The table gives density and volume per atom of 8 crystals of two elements. These are calculated values, obtained with r2SCAN in the unnamed plane-wave code. Note on the mass column: it is taken from the formula and was not calculated.

<table>
<tr><th>crystal</th><th>mean atomic mass (u)</th><th>density (g/cm³)</th><th>volume per atom (Å³)</th></tr>
<tr><td>Fe7Co (Im-3m)</td><td>56.23</td><td>8.1</td><td>11.58</td></tr>
<tr><td>BiTe (P6_3/mmc)</td><td>168.29</td><td>6.7</td><td>41.41</td></tr>
<tr><td>PbSe2 (P6_322)</td><td>121.71</td><td>4.3</td><td>47.38</td></tr>
<tr><td>SiO2 (Fd-3m)</td><td>20.03</td><td>2.0</td><td>16.89</td></tr>
<tr><td>CdTe (wurtzite)</td><td>120.00</td><td>5.6</td><td>35.29</td></tr>
<tr><td>MgO (P6_3mc)</td><td>20.15</td><td>2.8</td><td>11.86</td></tr>
<tr><td>MnSi (P2_13)</td><td>41.51</td><td>5.8</td><td>11.83</td></tr>
<tr><td>CdS (NiAs type)</td><td>72.23</td><td>5.8</td><td>20.59</td></tr>
</table>

The volume per atom of PbSe2 is the largest in the set (47.38 Å³). The volume per atom of Fe7Co is the smallest (11.58 Å³). Crystals with a larger volume per atom mostly have a higher mean atomic mass as well. An exception: SiO2 has a larger volume per atom than Fe7Co (16.89 Å³, 11.58 Å³), but a lower mean atomic mass (20.03 u, 56.23 u).